# Computed mean nearest-neighbour distance and density of crystals of space group Cm that contain tellurium

Below are 16 crystals of space group Cm that contain tellurium. Their mean nearest-neighbour distance and density come from calculations with Stillinger-Weber, run in LAMMPS 22 Jul 2025. One column needs no calculation at all. The mean atomic mass comes straight from the chemical formula.

| crystal | mean atomic mass (u) | mean nearest-neighbour distance (Å) | density (g/cm³) |
|---|---|---|---|
| Hg5Te3Se2 | 154 | 2.6999 | 8.2 |
| Hg6TeSe2S3 | 132 | 2.5748 | 8.0 |
| CdHg3Te4 | 153 | 2.7979 | 7.5 |
| Zn2Hg3Te4Se | 132 | 2.6345 | 7.3 |
| Cd3Hg3Te3Se2S | 126 | 2.6309 | 6.9 |
| Zn3HgTe3Se | 107 | 2.5799 | 6.3 |
| Cd5HgTe6 | 127 | 2.8020 | 6.2 |
| Cd5Te3Se2 | 110 | 2.6943 | 5.8 |
| ZnCd2TeSe2 | 96 | 2.5757 | 5.7 |
| Zn4Cd4Te7S | 102 | 2.6199 | 5.7 |
| Zn5CdTe3Se3 | 88 | 2.5203 | 5.6 |
| Zn5Te3Se2 | 87 | 2.5182 | 5.5 |
| Cd6TeSe2S3 | 88 | 2.5678 | 5.4 |
| Zn4TeSe3 | 78 | 2.4814 | 5.3 |
| Zn3Cd3TeSe3S2 | 80 | 2.4852 | 5.3 |
| Zn4CdTeS4 | 63 | 2.3982 | 4.6 |

The mean atomic mass and the density tend to move together. A crystal with a higher mean atomic mass usually has a higher density as well. The tendency does not hold everywhere. Take CdHg3Te4 and Hg6TeSe2S3. The mean atomic mass of CdHg3Te4 is 153 u and that of Hg6TeSe2S3 is 132 u, so CdHg3Te4 has the higher mean atomic mass. Even so, the density of CdHg3Te4 is lower than that of Hg6TeSe2S3, 7.5 g/cm³ compared with 8.0 g/cm³. Compare CdHg3Te4 with Hg6TeSe2S3. The atoms of CdHg3Te4 are heavier, but they also occupy more space: 33.8 Å³ against 27.4 Å³. Since density is the mean atomic mass over the volume per atom, CdHg3Te4 ends up less dense. In Zn5Te3Se2 5.5 g/cm³, Cd5Te3Se2 5.8 g/cm³, Hg5Te3Se2 8.2 g/cm³, a single element is swapped for the next member of its group. With each swap the density goes up. Hg5Te3Se2 has the highest density in the table, 8.2 g/cm³. At the other end, Zn4CdTeS4 has the lowest density, 4.6 g/cm³. The 7 crystals that contain mercury have a mean density of 7.2 g/cm³. For the rest, the mean is 5.4 g/cm³.